Comparing bulk moduli across crystals that contain potassium

This table lists the bulk moduli of 8 crystals that contain potassium. The values were calculated with r2SCAN in the unnamed plane-wave code. The mean atomic mass depends only on the chemical formula. It is therefore not a calculated property.

```
crystal                   bulk modulus (GPa)  mean atomic mass (u)
K2Te (antifluorite)                     14.2                 68.60
K2PtCl6 (Fm-3m)                         17.3                 54.00
KCSN (Pbcm)                             18.0                 24.29
K2S (antifluorite)                      20.2                 36.75
K2O (antifluorite)                      34.9                 31.40
K3GaF6 (Fm-3m)                          44.5                 30.10
KMgF3 (cubic perovskite)                78.1                 24.08
KNiF3 (cubic perovskite)                89.3                 30.96
```

Crystals with a higher bulk modulus tend to have a lower mean atomic mass. This is a general trend and not a strict rule. Comparing K2O and KCSN shows an exception. The bulk modulus is higher for K2O (34.9 GPa) than for KCSN (18.0 GPa). The mean atomic mass, however, is higher for K2O (31.40 u) than for KCSN (24.29 u).